Using PBEsol in GPAW 26.7.0, the refractive index at 589 nm and mean nearest-neighbour distance were calculated for 8 crystals that contain tellurium, and these values make up the table below.

| crystal | structure | refractive index at 589 nm | mean nearest-neighbour distance (Å) |
|---|---|---|---|
| AlGa3Te2Se2S2 | P1 | 3.4 | 2.389 |
| Cu2HgGeTe2S2 | Fmm2 | 3.2 | 2.407 |
| Ag4TeS5 | I4/m | 3.0 | 2.595 |
| Cu2HgSnTe4 | I-4 | 3.3 | 2.609 |
| Ag4TeSe2S3 | C2/m | 2.6 | 2.638 |
| Ag4TeSe5 | I4/m | 2.5 | 2.715 |
| AlInTe2 | I4/mcm | 5.2 | 2.819 |
| CdTe | P3_121 | 4.7 | 2.826 |

In this table, the refractive index at 589 nm and the mean nearest-neighbour distance do not seem to be related in any clear way. The mean refractive index at 589 nm of the other crystals is 4.0, while the 3 that contain silver reach a mean of 2.7. The two ends of the range of refractive index at 589 nm are AlInTe2, with the highest refractive index at 589 nm of 5.2, and Ag4TeSe5, with the lowest refractive index at 589 nm of 2.5.